GPAW was used with PBE to calculate surface energy, ionisation energy and minimum direct gap. The calculations cover 17 films with (10-10) faces. The table below gives the results.

| crystal | crystal structure | film | surface energy (J/m²) | ionisation energy (eV) | minimum direct gap (eV) |
|---|---|---|---|---|---|
| ZnPbSeS(10-10) | P6_3mc | 6.8 Å | 0.09 | 5.40 | 2.1 |
| LiCl(10-10) | wurtzite | 10.2 Å | 0.20 | 7.49 | 5.8 |
| BN(10-10) | wurtzite | 13.3 Å | 1.95 | 6.46 | 4.7 |
| ScInS3(10-10) | P6_3/mmc | 14.4 Å | 0.43 | 5.59 | 0.9 |
| InP(10-10) | wurtzite | 3.6 Å | 0.41 | 5.32 | 1.7 |
| ZnSe(10-10) | wurtzite | 7.0 Å | 0.27 | 5.72 | 1.8 |
| AlP(10-10) | wurtzite | 6.7 Å | 0.77 | 5.76 | 2.1 |
| HgTe(10-10) | P3_221 | 15.1 Å | 0.13 | 5.16 | 0.9 |
| ZrSiC2(10-10) | P6_3mc | 8.8 Å | 1.37 | 4.19 | 0.5 |
| PbS(10-10) | P6_3mc | 7.1 Å | 0.23 | 5.04 | 0.9 |
| TiSiC2(10-10) | P6_3mc | 5.5 Å | 1.72 | 3.33 | 0.6 |
| AlSb(10-10) | wurtzite | 15.2 Å | 0.47 | 4.82 | 1.1 |
| ZnS(10-10) | P6_3mc | 11.1 Å | 0.74 | 5.15 | 0.9 |
| CdSe(10-10) | wurtzite | 15.2 Å | 0.25 | 5.70 | 1.0 |
| MgTe(10-10) | P6_3mc | 8.0 Å | 0.33 | 5.65 | 2.1 |
| GaInBiI(10-10) | P6_3mc | 4.4 Å | 0.12 | 5.00 | 0.5 |
| ZnHgSe2(10-10) | P6_3mc | 11.0 Å | 0.21 | 5.35 | 0.6 |

No clear tendency links the ionisation energy to the surface energy in these data. The surface energy is highest for BN(10-10) (1.95 J/m²) and lowest for ZnPbSeS(10-10) (0.09 J/m²).